Crystals of space group I4/mmm that contain oxygen compared by volume per atom and density

We calculated the volume per atom and density of 11 crystals of space group I4/mmm that contain oxygen with PBEsol, running the calculations in ABINIT. The table gathers the results. The mean atomic mass in the table is not a result of the calculations. It follows directly from the chemical formula.

| crystal | mean atomic mass (u) | volume per atom (Å³) | density (g/cm³) |
|---|---|---|---|
| Ca2GeO4 | 30.97 | 11.59 | 4.4 |
| CaO2 | 24.03 | 11.85 | 3.4 |
| SrO2 | 39.87 | 13.60 | 4.9 |
| Na2HgO2 | 55.71 | 15.33 | 6.0 |
| BaO2 | 56.44 | 16.21 | 5.8 |
| Ba2SnO4 | 65.34 | 16.34 | 6.6 |
| Y2SeO2 | 57.76 | 17.14 | 5.6 |
| Ba2PbO4 | 77.98 | 17.62 | 7.3 |
| InO | 65.41 | 18.10 | 6.0 |
| Y2TeO2 | 67.48 | 18.59 | 6.0 |
| Ta2O5 | 63.13 | 18.88 | 5.6 |

- Sort the rows by mean atomic mass and the density mostly climbs along with it, so a higher mean atomic mass usually means a higher density.
- Not every pair follows this rule. Ta2O5 has a higher mean atomic mass than Na2HgO2 (63.13 u against 55.71 u), yet its density is lower: 5.6 g/cm³ against 6.0 g/cm³.
- Although the atoms of Ta2O5 are heavier, it is the less dense of the two. This is because its volume per atom is 18.88 Å³, compared with 15.33 Å³ for Na2HgO2.
- In CaO2 3.4 g/cm³, SrO2 4.9 g/cm³, BaO2 5.8 g/cm³, a single element is replaced by the next one down its group each time, and the density goes up with each replacement.
- If we take only the crystals that contain barium, there are 3 of them, and their mean density is 6.6 g/cm³. The remaining ones come to 5.2 g/cm³.
- Start by finding the ends of the range. Ba2PbO4 has the highest density in the table, 7.3 g/cm³, and CaO2 has the lowest density, 3.4 g/cm³.